The table below collects the density of states near the Fermi level and work function of 12 films with (110) faces, all of them calculated with PBE in CP2K. Before these calculations were made, the structures had been relaxed with a different method, PBEsol.

```
crystal,crystal structure,film,DOS within 0.2 eV of the Fermi level (states/eV per atom),work function (eV)
Ta2V(110),I4/mmm,11.2 Å,1.4,4.880
Zr2ZnPd(110),P4/mmm,7.1 Å,1.3,4.020
Ni2PtMo3(110),–,"11 Å, Pt at the surface",1.0,4.706
Ti2CuAu(110),P4mm,6.8 Å,1.0,4.383
Zr2ZnPt(110),P4mm,4.7 Å,0.9,4.053
TaMo(110),CsCl type,13.6 Å,0.8,4.666
ZrTaSi4(110),F222,8.5 Å,0.5,4.244
MoN(110),I4/mmm,4.0 Å,0.4,3.660
TaNbC2(110),P4/mmm,8.9 Å,0.4,3.498
MgAg(110),CsCl type,9.3 Å,0.3,3.986
TiNbC2(110),P4/mmm,8.8 Å,0.2,3.907
ZrHf4C5(110),C2/m,9.3 Å,0.2,3.637
```

Zr2ZnPd(110), with a work function of 4.020 eV, and MgAg(110), with 3.986 eV, are hardly to be told apart by this measure, but their densities of states near the Fermi level, 1.3 states/eV per atom and 0.3 states/eV per atom, are clearly different. Comparing the work function with the density of states near the Fermi level, one finds that the two mostly rise together, a larger work function going with a higher density of states near the Fermi level in most of the table.

The tendency does not hold everywhere. Compared with Zr2ZnPd(110), TaMo(110) has the larger work function (4.666 eV against 4.020 eV) but a density of states near the Fermi level that is lower, 0.8 states/eV per atom against 1.3 states/eV per atom. The 3 crystals that contain carbon have a mean density of states near the Fermi level of 0.3 states/eV per atom, whereas the others average 0.8 states/eV per atom.